# Elastic constant C11, volume per atom and elastic constant C12 across crystals of space group P3m1

The elastic constant C11, volume per atom and elastic constant C12 in this table come from PET-OMAD-S calculations in UPET 0.3.1 and cover 15 crystals of space group P3m1.

| crystal | C11 (GPa) | volume per atom (Å³) | C12 (GPa) |
|---|---|---|---|
| ScGa3In2N6 | 245.34 | 13.216 | 110 |
| SrAl2InSb | 55.24 | 27.401 | 35 |
| CdPbSe2 | 47.38 | 32.850 | 29 |
| CuAgPdBi | 96.75 | 18.398 | 81 |
| Si4Ge7Sn5 | 92.82 | 25.433 | 40 |
| AlGa2As2P | 127.88 | 21.902 | 44 |
| MgZn2O3 | 208.51 | 11.842 | 107 |
| Nb6WC2O5 | 370.59 | 11.773 | 124 |
| HfNbWC3 | 485.86 | 11.101 | 168 |
| Zn2CdHgSe2S2 | 86.71 | 23.642 | 48 |
| AlGa2SbP2 | 118.84 | 22.749 | 46 |
| Zr3Hf3Al6C10 | 391.40 | 11.879 | 122 |
| InCuAgPd | 135.33 | 16.162 | 94 |
| GaIn2SbN2 | 135.24 | 18.574 | 70 |
| HfMoSi | 197.35 | 17.366 | 89 |

Elastic constant C11 ranges from 47.38 GPa for CdPbSe2 up to 485.86 GPa for HfNbWC3. As a rule, the larger the volume per atom, the lower the elastic constant C11, although the trend is not strict. One case against the trend: for AlGa2As2P the volume per atom is 21.902 Å³ and the elastic constant C11 is 127.88 GPa, for CuAgPdBi the volume per atom is 18.398 Å³ and the elastic constant C11 is 96.75 GPa. The larger volume per atom here comes with the higher elastic constant C11.